Computed band gap and ionisation energy for films with (110) faces

This table holds calculated band gap and ionisation energy for 10 films with (110) faces, obtained with PBE in GPAW with local orbitals. The geometries used here came from an earlier relaxation with PBEsol.

| crystal | crystal structure | film | band gap (eV) | ionisation energy (eV) |
|---|---|---|---|---|
| NaBr(110) | rock salt | 16.7 Å | 3.626 | 6.0 |
| TiO2(110) | I4_1/amd | 10.7 Å | 2.334 | 6.9 |
| Ta2O5(110) | Cmmm | 11.1 Å | 2.195 | 6.5 |
| ZnSe(110) | zinc blende | 8.0 Å | 2.014 | 5.7 |
| CuInS2(110) | I-42d | 3.9 Å | 1.483 | 5.2 |
| TiS2(110) | I-42d | 9.5 Å | 1.188 | 6.4 |
| InCuSe2(110) | I-42d | 8.2 Å | 0.712 | 4.8 |
| GaCuSe2(110) | I-42d | 5.9 Å | 0.681 | 5.1 |
| CdSnAs2(110) | I-42d | 8.6 Å | 0.650 | 4.8 |
| ScAlIn2N4(110) | – | 9 Å, Al at the surface | 0.212 | 4.3 |

Crystals with a larger band gap mostly had a higher ionisation energy as well. A counterexample was NaBr(110) compared with Ta2O5(110). Its band gap of 3.626 eV exceeded the 2.195 eV of Ta2O5(110), but its ionisation energy of 6.0 eV was lower than the 6.5 eV of Ta2O5(110).